## Iodine-doped crystals that contain sulfur: distance to the site's neighbours and change in volume per atom

Unnamed-code calculations at the rVV10 level were carried out for 9 iodine-doped crystals that contain sulfur, and the resulting distance to the site's neighbours and change in volume per atom are tabulated below.

| crystal | crystal structure | defect | mean distance to neighbours (Å) | change in volume (%) |
|---|---|---|---|---|
| WMoS4 | P-6m2 | I-doped, cell of 24 atoms | 2.8532 | 3.41 |
| TaS2 | P6_3/mmc | I-doped, cell of 24 atoms | 2.8944 | 3.87 |
| BiS2 | C2/m | I-doped, cell of 36 atoms | 2.9365 | 2.33 |
| HfS3 | P2_1/m | I-doped, cell of 32 atoms | 2.9390 | 1.56 |
| Sb2AsS2 | C2/m | I-doped, cell of 30 atoms | 2.9963 | 2.83 |
| GeS | Pnma | I-doped, cell of 32 atoms | 3.0144 | 2.59 |
| Zr4Te3Se3S2 | P3m1 | I-doped, cell of 36 atoms | 3.0196 | 0.35 |
| TaPt3Se4S4 | P3m1 | I-doped, cell of 36 atoms | 3.0451 | 2.20 |
| Bi2Te2S | R-3m | I-doped, cell of 35 atoms | 3.2840 | 1.10 |

The change in volume per atom ranges from 0.35 % for I-doped Zr4Te3Se3S2 to 3.87 % for I-doped TaS2. The distance to the site's neighbours is mostly smaller where the change in volume per atom is larger. This tendency is not followed by I-doped Sb2AsS2 and I-doped BiS2. Although I-doped Sb2AsS2 has the larger change in volume per atom (2.83 % against 2.33 %), its distance to the site's neighbours is larger (2.9963 Å against 2.9365 Å). A further exception is given by I-doped GeS and I-doped HfS3. The change in volume per atom of I-doped GeS (2.59 %) is larger than that of I-doped HfS3 (1.56 %), yet the distance to the site's neighbours of I-doped GeS (3.0144 Å) is larger than that of I-doped HfS3 (2.9390 Å).